Surface energy and mean nearest-neighbour distance of films that contain palladium

We calculated the surface energy and mean nearest-neighbour distance for 6 films that contain palladium, using SevenNet-0 in SevenNet, and collected the results in the table that follows.

```json
[
  {"crystal": "TiPdGe(10-10)", "crystal structure": "P-62m", "film": "15.1 Å", "surface energy (J/m²)": 1.38, "mean nearest-neighbour distance (Å)": 2.568},
  {"crystal": "NiPd(11-20)", "crystal structure": "R-3m", "film": "8.0 Å", "surface energy (J/m²)": 1.60, "mean nearest-neighbour distance (Å)": 2.486},
  {"crystal": "BaPd2BiSb(010)", "crystal structure": "Pmm2", "film": "17.1 Å", "surface energy (J/m²)": 0.43, "mean nearest-neighbour distance (Å)": 2.872},
  {"crystal": "SrPd2As2(100)", "crystal structure": "I4/mmm", "film": "8.7 Å", "surface energy (J/m²)": 0.47, "mean nearest-neighbour distance (Å)": 2.635},
  {"crystal": "FePd3(111)", "crystal structure": "Cu3Au type", "film": "4.4 Å", "surface energy (J/m²)": 1.14, "mean nearest-neighbour distance (Å)": 2.499},
  {"crystal": "MnCoNiPd(110)", "crystal structure": "Pmm2", "film": "8.6 Å", "surface energy (J/m²)": 1.16, "mean nearest-neighbour distance (Å)": 2.447}
]
```

On the whole, the larger the mean nearest-neighbour distance, the lower the surface energy, as a rule rather than without fail. The tendency does not hold for every pair. TiPdGe(10-10) has the larger mean nearest-neighbour distance (2.568 Å against 2.499 Å for FePd3(111)), yet its surface energy of 1.38 J/m² is higher than that of FePd3(111), at 1.14 J/m².